## A look at minimum direct gaps in crystals that contain magnesium

For 6 crystals that contain magnesium, the minimum direct gaps listed here come from calculations with LDA, carried out in VASP 6.6.1. Before these calculations, the crystal structures had been relaxed with a different method, r2SCAN. Unlike the other columns, the mean atomic mass needs no calculation of this kind, since it comes straight from the formula.

| crystal | minimum direct gap (eV) | mean atomic mass (u) |
|---|---|---|
| MgZn2Cd3O6 (P31m) | 0.275 | 49.02 |
| Mg2Zn2CdO5 (Imm2) | 0.873 | 37.18 |
| Mg2Zn3CdO6 (Cm) | 1.106 | 37.76 |
| MgZnO2 (P4/mmm) | 2.889 | 30.42 |
| MgSiN2 (R-3m) | 5.138 | 20.10 |
| NaMgF3 (cubic perovskite) | 6.306 | 20.86 |

Of all the crystals listed, NaMgF3 has the largest minimum direct gap, namely 6.306 eV, and MgZn2Cd3O6 the smallest, namely 0.275 eV. The mean atomic mass and the minimum direct gap tend to pull in opposite directions: where the mean atomic mass is higher, the minimum direct gap is usually smaller. The trend does not always hold. Mg2Zn3CdO6 has a higher mean atomic mass than Mg2Zn2CdO5 (37.76 u against 37.18 u), yet its minimum direct gap is larger: 1.106 eV compared with 0.873 eV. A mean minimum direct gap of 0.751 eV for the 3 crystals that contain cadmium stands against 4.778 eV for all the others.